Calculated with PET-OMat-S in UPET: distance to the site's neighbours, substitution energy and change in volume per atom of 8 point defects in crystals that contain carbon.

\begin{tabular}{lrrrrr}
\hline
crystal & crystal structure & defect & mean distance to neighbours (Å) & substitution energy (eV) & change in volume (\%) \\
\hline
SnC & P3m1 & Ga-doped, cell of 30 atoms & 2.10 & 0.104 & -1.2 \\
Ti3CN2 & Immm & Mn-doped, cell of 30 atoms & 2.10 & 3.003 & -1.0 \\
SiGe2Sn3C6 & Cm & Ga-doped, cell of 36 atoms & 2.12 & 0.286 & 0.4 \\
Ti6CN5 & Cmmm & Mo-doped, cell of 24 atoms & 2.18 & 2.967 & 0.3 \\
HfNbW2C3 & R3m & Zr-doped, cell of 28 atoms & 2.28 & -0.165 & 1.0 \\
MoSiC2 & P6\_3mc & As-doped, cell of 32 atoms & 2.44 & -0.116 & 3.6 \\
TaC & rock salt & P-doped, cell of 32 atoms & 2.44 & 1.712 & 3.1 \\
ZrC & rock salt & Bi-doped, cell of 32 atoms & 2.48 & 7.165 & 1.7 \\
\hline
\end{tabular}

As a rule, where the distance to the site's neighbours is larger, the change in volume per atom is larger too. Bi-doped ZrC and As-doped MoSiC2 go against this. Bi-doped ZrC has the larger distance to the site's neighbours (2.48 Å against 2.44 Å), yet its change in volume per atom is smaller: 1.7 % against 3.6 %.

All defects here are neutral, and atoms are exchanged with the pure elements.